Defect formation energy and maximum shift of a host atom of point defects in crystals that contain gallium

The defect formation energy and maximum shift of a host atom in the following table were computed in VASP with PBEsol, for 15 point defects in crystals that contain gallium.

| crystal | crystal structure | defect | defect formation energy (eV) | max. shift of a host atom (Å) |
|---|---|---|---|---|
| GaCuS2 | P4/mmm | Cu-on-S antisite (next to 2 Cu and 4 Ga), cell of 32 atoms | 2.118 | 0.07 |
| AlGaCu | half-Heusler | Cu-on-Ga antisite, cell of 24 atoms | 0.540 | 0.08 |
| BaGaCuP2 | I-4m2 | Ga vacancy, cell of 24 atoms | 1.605 | 0.11 |
| Al3Ga2AsP4 | R3m | As-on-Al antisite (site 3 of 3), cell of 30 atoms | 2.619 | 0.13 |
| AlGaIn2N4 | I-4 | In-on-Ga antisite, cell of 32 atoms | 1.444 | 0.16 |
| GaAl3N4 | P-43m | Ga vacancy, cell of 31 atoms | 7.649 | 0.16 |
| AlGaIn2O6 | P-6m2 | Al-on-In antisite, cell of 30 atoms | -3.014 | 0.19 |
| GaBP2 | R3m | P-on-Ga antisite, cell of 28 atoms | 1.294 | 0.21 |
| Ta4GaSe8 | F-43m | Ga-on-Se antisite (3-fold site), cell of 26 atoms | 2.855 | 0.23 |
| GaAlN2 | P3m1 | Al vacancy (site 2 of 3), cell of 47 atoms | 9.133 | 0.27 |
| AlGaIn2P4 | P3m1 | Al-on-P antisite (next to 1 Al and 3 In), cell of 32 atoms | 2.728 | 0.28 |
| AlGa5Sb6 | P3m1 | Ga vacancy (site 1 of 5), cell of 35 atoms | 1.878 | 0.43 |
| Ga8As7N | R3 | N-on-As antisite (site 2 of 3), cell of 32 atoms | -0.065 | 0.45 |
| AlGaPN | Pmm2 | Ga vacancy, cell of 31 atoms | 2.410 | 0.60 |
| AlGa3O6 | Cm | O interstitial, cell of 31 atoms | 2.072 | 0.63 |

I don't see a clear connection between the defect formation energy and the maximum shift of a host atom in these results. The O interstitial in AlGa3O6 has the largest maximum shift of a host atom in the table, 0.63 Å, and the Cu-on-S antisite in GaCuS2 the smallest, 0.07 Å.

For these energies, the defects are taken as neutral, and any atoms added or removed are exchanged with the pure elements.